Crystals that contain strontium: band gap and volume per atom

We take 12 crystals that contain strontium and compare their band gap and volume per atom, calculated with WC using SIESTA 5.4.2.

| crystal | structure | band gap (eV) | volume per atom (Å³) |
|---|---|---|---|
| SrTi2PbO6 | P4mm | 1.848 | 12.074 |
| Sr2TiNbO6 | P4/mmm | 0.000 | 12.489 |
| SrFeO2 | P4/mmm | 0.000 | 12.984 |
| SrHfO3 | P4/mbm | 3.589 | 13.579 |
| SrCaPt3O8 | R3m | 0.680 | 13.705 |
| SrZrO3 | cubic perovskite | 3.211 | 14.142 |
| Sr2Pt3O8 | R-3m | 0.457 | 14.254 |
| SrCa3O4 | Pm-3m | 3.231 | 14.538 |
| Sr2SnO4 | I4/mmm | 2.478 | 15.042 |
| Sr2H2BrCl | P4mm | 3.931 | 20.063 |
| SrSn3 | Cu3Au type | 0.000 | 28.160 |
| Sr6Ca3La5 | Pm | 0.000 | 41.376 |

In this table, band gap and volume per atom show no clear relation. Calculated with WC, band gaps are usually smaller than what is measured.